### Crystals of space group Amm2: mean nearest-neighbour distance and formation energy

This table gives 14 crystals of space group Amm2 and their mean nearest-neighbour distance and formation energy. All values come from PBEsol calculations run in VASP 6.6.1.

```
crystal	mean nearest-neighbour distance (Å)	formation energy (eV/atom)
MnWC2	1.7847	0.562
CuAgO4	1.9533	0.106
Ti5Ag3	2.7388	-0.001
Fe3Ni5	2.4429	-0.003
TaNbW	2.7737	-0.051
Ga2In2Sb3As	2.6205	-0.096
Al3GaSb3P	2.5260	-0.142
Hg8Te6SeS	2.6974	-0.146
Sc3Cd2AgSn3	2.8391	-0.410
HfTiV2Si8	2.4752	-0.502
La2AuPdSi4	2.6303	-0.629
Li8SiSnO8	1.8471	-2.174
Ba2NbBiO6	2.1378	-2.498
ZrHfPb2O6	2.1276	-2.607
```

Knowing the mean nearest-neighbour distance of a crystal in this table says little about its formation energy. Among these crystals, the mean nearest-neighbour distance is largest for Sc3Cd2AgSn3 and smallest for MnWC2. The values are 2.8391 Å and 1.7847 Å.